Copper-doped crystals: gap between filled and empty levels and maximum atomic spin moment

Below you will find 16 copper-doped crystals. Their gap between filled and empty levels and maximum atomic spin moment were computed with HSE06 in VASP 6.6.1. We did not relax the structures with the same method. They had already been relaxed with r2SCAN.

| crystal | crystal structure | defect | gap between filled and empty levels (eV) | max. spin moment of an atom (μB) |
|---|---|---|---|---|
| ZnGeO3 | R-3 | Cu-doped, cell of 40 atoms | 3.203 | 0.81 |
| ZnAg2SiS4 | Pc | Cu-doped, cell of 32 atoms | 0.534 | 0.41 |
| BN | wurtzite | Cu-doped, cell of 48 atoms | 0.951 | 0.82 |
| Cd2HgF6 | P-3m1 | Cu-doped, cell of 36 atoms | 3.747 | 0.85 |
| MgO | rock salt | Cu-doped, cell of 32 atoms | 1.430 | 0.71 |
| NiF2 | rutile | Cu-doped, cell of 24 atoms | 3.901 | 1.78 |
| MgTi2O5 | Cmcm | Cu-doped, cell of 48 atoms | 3.725 | 0.77 |
| MgSnO3 | R-3 | Cu-doped, cell of 40 atoms | 3.204 | 0.81 |
| LaAlO3 | R-3c | Cu-doped, cell of 70 atoms | 2.696 | 1.05 |
| MgTa2O6 | P4_2/mnm | Cu-doped, cell of 36 atoms | 3.311 | 0.78 |
| MgH2 | rutile | Cu-doped, cell of 48 atoms | 1.562 | 0.48 |
| MgWO4 | P2/c | Cu-doped, cell of 24 atoms | 3.087 | 0.80 |
| SiS2 | I-42d | Cu-doped, cell of 24 atoms | 0.000 | 0.12 |
| CdSe | wurtzite | Cu-doped, cell of 36 atoms | 0.000 | 0.26 |
| Mg3CdO4 | P-4m2 | Cu-doped, cell of 32 atoms | 2.925 | 0.76 |
| ZnSiN2 | I-42d | Cu-doped, cell of 40 atoms | 2.450 | 0.65 |

On the whole, a larger maximum atomic spin moment goes with a larger gap between filled and empty levels in this table. Expect some exceptions. An example that breaks the pattern: Cu-doped LaAlO3 (maximum atomic spin moment 1.05 μB, gap between filled and empty levels 2.696 eV) and Cu-doped MgTi2O5 (maximum atomic spin moment 0.77 μB, gap between filled and empty levels 3.725 eV). Although the maximum atomic spin moment of Cu-doped LaAlO3 is larger, its gap between filled and empty levels is smaller. The 3 crystals that contain silicon have a mean maximum atomic spin moment of 0.39 μB. For the others the mean is 0.82 μB. The maximum atomic spin moment of Cu-doped BN (0.82 μB) is very close to that of Cu-doped MgSnO3 (0.81 μB). Their gap between filled and empty levels, 0.951 eV and 3.204 eV, is clearly different.